# Crystals of space group I4/mcm that contain nickel and their calculated lattice parameter a and density

For 11 crystals of space group I4/mcm that contain nickel, the lattice parameter a and density listed in the table are results of calculations carried out with MACE at the MACE-MPA-0 level.

```
crystal  a (Å)  density (g/cm³)
Ni2B      4.95             8.04
Ni2C      4.74             8.19
Ta2Ni     6.18            14.79
Mg2Ni     6.29             3.42
Hf2Ni     6.47            12.78
NiSi2     5.61             5.03
NiMo2     5.94             9.99
Zr2Ni     6.55             7.14
In2Ni     6.42             8.45
KNiF3     5.76             3.81
Nb2Ni     6.22             8.46
```

No consistent connection between the lattice parameter a and the density emerges from these data.